Calculated Fermi velocity and density of states near the Fermi level of crystals of space group P4/mmm

Below are the Fermi velocity and density of states near the Fermi level of 8 crystals of space group P4/mmm. They were calculated with PBEsol. The program was GPAW. Before these calculations, the structures were relaxed with another method. That method was PBE. Mean atomic mass comes directly from the formula. The calculations do not produce it.

```
crystal  mean Fermi velocity (×10⁵ m/s)  mean atomic mass (u)  DOS within 0.2 eV of the Fermi level (states/eV per atom)
TiAl                               3.63                  37.4                                                      0.924
TiNiSi2                            4.18                  40.7                                                      0.493
NbVC2                              5.02                  42.0                                                      0.525
Ti2AlRu                            2.15                  55.9                                                      1.028
MnGa                               5.06                  62.3                                                      0.488
HfNiSi2                            5.11                  73.3                                                      0.458
TaNbSiC                            5.95                  78.5                                                      0.515
CoPt                               3.72                 127.0                                                      1.166
```

Crystals with a higher Fermi velocity mostly have a lower density of states near the Fermi level. TaNbSiC and MnGa go against this tendency. The Fermi velocity of TaNbSiC is higher, at 5.95 ×10⁵ m/s against 5.06 ×10⁵ m/s. Yet its density of states near the Fermi level is higher, at 0.515 states/eV per atom against 0.488 states/eV per atom. Consider the 3 crystals that contain silicon. Their density of states near the Fermi level has a mean of 0.489 states/eV per atom. The other crystals have a mean density of states near the Fermi level of 0.826 states/eV per atom.